Using VASP with PBE, we calculated the maximum gap near the Fermi level and maximum atomic spin moment of 9 point defects in crystals that contain fluorine. The table summarizes the values.

| crystal | crystal structure | defect | max. gap near the Fermi level (eV) | max. spin moment of an atom (μB) |
|---|---|---|---|---|
| MnCoF4 | Cmm2 | Cl-doped, cell of 24 atoms | 0.607 | 4.558 |
| AlF3 | Cmcm | Si-doped, cell of 24 atoms | 5.189 | 0.398 |
| MgZnF4 | P-42_1m | Sb-doped, cell of 24 atoms | 3.290 | 0.340 |
| NaFeF3 | Cmcm | H interstitial, cell of 31 atoms | 0.599 | 3.617 |
| MgMnF4 | Cmmm | Mg-on-Mn antisite, cell of 24 atoms | 2.563 | 4.585 |
| Na3ZrF8 | Cmcm | Zr-on-Na antisite (site 2 of 2), cell of 24 atoms | 3.731 | 0.592 |
| LiF | I4/mmm | Hg-doped, +0.5% biaxial strain in the (001) plane, cell of 32 atoms | 4.183 | 0.417 |
| MnF2 | P4_2/mnm | Fe-doped, cell of 24 atoms | 1.106 | 4.543 |
| KNaGeF6 | F-43m | 16.7% O | 3.499 | 0.730 |

At the upper end of the maximum gap near the Fermi level values is Si-doped AlF3, with 5.189 eV. At the lower end is the H interstitial in NaFeF3, with 0.599 eV. The maximum gap near the Fermi level and the maximum atomic spin moment mostly move in opposite directions. A crystal with a larger maximum gap near the Fermi level usually has a smaller maximum atomic spin moment. Comparing the Mg-on-Mn antisite in MgMnF4 with the H interstitial in NaFeF3 shows an exception. The maximum gap near the Fermi level of the Mg-on-Mn antisite in MgMnF4 is larger (2.563 eV against 0.599 eV), while its maximum atomic spin moment is larger (4.585 μB against 3.617 μB). A further exception appears for the Zr-on-Na antisite in Na3ZrF8 and Sb-doped MgZnF4. Although the maximum gap near the Fermi level of the Zr-on-Na antisite in Na3ZrF8 (3.731 eV) is larger than that of Sb-doped MgZnF4 (3.290 eV), the maximum atomic spin moment of the Zr-on-Na antisite in Na3ZrF8, 0.592 μB, is larger than the 0.340 μB found for Sb-doped MgZnF4. Of the crystals in the table, 3 contain manganese. Their mean maximum gap near the Fermi level is 1.425 eV, while the remaining crystals average 3.415 eV.